### A table of net spin moment per atom and mean nearest-neighbour distance for crystals with the Heusler structure

The table lists the net spin moment per atom and mean nearest-neighbour distance of 7 crystals with the Heusler structure, calculated with TM in VASP.

```json
[
  {"crystal": "MnCo2Si", "net moment per atom (μB)": 1.25, "mean nearest-neighbour distance (Å)": 2.4124},
  {"crystal": "MnAlNi2", "net moment per atom (μB)": 1.07, "mean nearest-neighbour distance (Å)": 2.4768},
  {"crystal": "MnAlCo2", "net moment per atom (μB)": 1.00, "mean nearest-neighbour distance (Å)": 2.4392},
  {"crystal": "MnAlCu2", "net moment per atom (μB)": 0.88, "mean nearest-neighbour distance (Å)": 2.5289},
  {"crystal": "NbCo2Ir", "net moment per atom (μB)": 0.84, "mean nearest-neighbour distance (Å)": 2.5850},
  {"crystal": "NbCo2Pt", "net moment per atom (μB)": 0.67, "mean nearest-neighbour distance (Å)": 2.5946},
  {"crystal": "NbAlCo2", "net moment per atom (μB)": 0.50, "mean nearest-neighbour distance (Å)": 2.5595}
]
```

At the top of the mean nearest-neighbour distance scale stands NbCo2Pt with 2.5946 Å, at the bottom MnCo2Si with 2.4124 Å. Crystals with a larger net spin moment per atom tend to have a smaller mean nearest-neighbour distance. One departure from this trend concerns MnAlNi2 and MnAlCo2. Although the net spin moment per atom of MnAlNi2 is larger (1.07 μB versus 1.00 μB), its mean nearest-neighbour distance is larger (2.4768 Å versus 2.4392 Å).